Density of states near the Fermi level and Fermi velocity of crystals of the WC type

We ran r2SCAN calculations in VASP for 8 crystals of the WC type, and the table gives their density of states near the Fermi level and Fermi velocity. The geometries were taken from an earlier relaxation with PBEsol. The mean atomic mass needs no calculation, since the formula already fixes it.

| crystal | DOS within 0.2 eV of the Fermi level (states/eV per atom) | mean Fermi velocity (×10⁵ m/s) | mean atomic mass (u) |
|---|---|---|---|
| CuRu | 1.159 | 3.87 | 82.3 |
| TiAl | 1.130 | 3.19 | 37.4 |
| PtMo | 0.712 | 5.98 | 145.5 |
| FeNi | 0.681 | 3.94 | 57.3 |
| CoCu | 0.530 | 5.27 | 61.2 |
| WN | 0.476 | 7.54 | 98.9 |
| WP | 0.348 | 7.25 | 107.4 |
| AlCu | 0.216 | 8.76 | 45.3 |

AlCu tops the table in Fermi velocity with 8.76 ×10⁵ m/s, while TiAl comes last with 3.19 ×10⁵ m/s. In most pairs, the crystal with the higher Fermi velocity has the lower density of states near the Fermi level. The tendency does not hold for CuRu and TiAl. The Fermi velocity of CuRu is higher, at 3.87 ×10⁵ m/s against 3.19 ×10⁵ m/s, but its density of states near the Fermi level is higher: 1.159 states/eV per atom against 1.130 states/eV per atom.